**Calculated defect formation energy and maximum gap near the Fermi level for point defects in crystals that contain sodium**

This table lists the defect formation energy and maximum gap near the Fermi level of 15 point defects in crystals that contain sodium. The values were calculated with PBEsol in SIESTA.

\begin{tabular}{lrrrr}
\hline
crystal & crystal structure & defect & defect formation energy (eV) & max. gap near the Fermi level (eV) \\
\hline
K4NaCl5 & I4/m & K interstitial, cell of 31 atoms & 1.97 & 5.1 \\
NaAs3H2O9 & P-1 & H vacancy (site 2 of 2), cell of 29 atoms & 3.45 & 2.6 \\
Na2CdCl4 & Pbam & Cl interstitial, cell of 29 atoms & 0.84 & 3.1 \\
NaLiTaNbO6 & R3 & Ta vacancy, cell of 39 atoms & 17.26 & 2.7 \\
NaCoO2 & R-3m & Na vacancy, cell of 27 atoms & 1.62 & 0.7 \\
NaI & rock salt & Na vacancy, cell of 31 atoms & 3.81 & 3.9 \\
Na3BrCl2 & P-6m2 & Cl-on-Br antisite, cell of 24 atoms & -0.36 & 4.1 \\
Na3SbSe4 & I-43m & Sb-on-Na antisite, cell of 32 atoms & 2.33 & 0.4 \\
Na6AsPSe8 & P-4 & Na vacancy (site 3 of 4), cell of 31 atoms & 2.60 & 0.7 \\
Na3SbO3 & I-43m & Sb vacancy, cell of 27 atoms & 7.59 & 2.3 \\
NaLiNb2O6 & R3 & O vacancy (4-fold site), cell of 39 atoms & 6.09 & 2.7 \\
Na2PdC2 & P-3m1 & Pd-on-Na antisite, −2\% biaxial strain in the (0001) plane, cell of 30 atoms & 2.18 & 0.5 \\
Na2MnCl4 & Pbam & Cl vacancy (5-fold site), cell of 27 atoms & 4.18 & 1.9 \\
NaTaGeO5 & C2/c & Ta vacancy, cell of 31 atoms & 18.70 & 2.3 \\
Na2MgZnAs2 & P-4m2 & Na-on-Mg antisite, −2\% biaxial strain in the (001) plane, cell of 24 atoms & 1.28 & 0.5 \\
\hline
\end{tabular}

I could not find a clear trend between the defect formation energy and the maximum gap near the Fermi level in this table.

We consider only neutral defects. Each energy assumes that atoms are exchanged with the pure elements.